The band gap and volume per atom were calculated for 16 crystals of space group Fm-3m. The method is PBEsol. The program is GPAW. The column for mean atomic mass follows directly from each formula.

```
crystal     band gap (eV)  mean atomic mass (u)  volume per atom (Å³)
Li3Mg                0.00                    11                 20.15
Cs2InAgBr6           0.00                    97                 32.54
Cs2NaScI6            2.21                   110                 41.64
Na3P                 0.64                    25                 20.77
TiZn3                0.00                    61                 14.14
Rb2SnBr6             1.13                    85                 33.32
YSn3                 0.00                   111                 26.50
K2TaBr6              0.00                    82                 30.55
Li6CdBr8             3.20                    53                 21.78
Rb2SnCl6             2.44                    56                 28.35
Mg6SiTe2C            0.70                    44                 20.98
ScPb2SbS6            0.00                    77                 23.27
Rb2SnI6              0.00                   117                 41.84
Ca2NbAlO6            3.04                    30                 11.24
Cs2NaSbCl6           2.96                    62                 30.56
Ba2NaReO6            1.96                    58                 14.13
```

The mean atomic mass and the volume per atom tend to rise together. A higher mean atomic mass mostly goes with a larger volume per atom. TiZn3 is an exception. Its mean atomic mass is higher than that of Li6CdBr8 (61 u against 53 u). But its volume per atom is smaller: 14.14 Å³ against 21.78 Å³. Consider Rb2SnCl6 28.35 Å³, Rb2SnBr6 33.32 Å³, Rb2SnI6 41.84 Å³. One element goes down a group from each crystal to the next. The volume per atom rises every time. The volume per atom ranges from 11.24 Å³ for Ca2NbAlO6 to 41.84 Å³ for Rb2SnI6.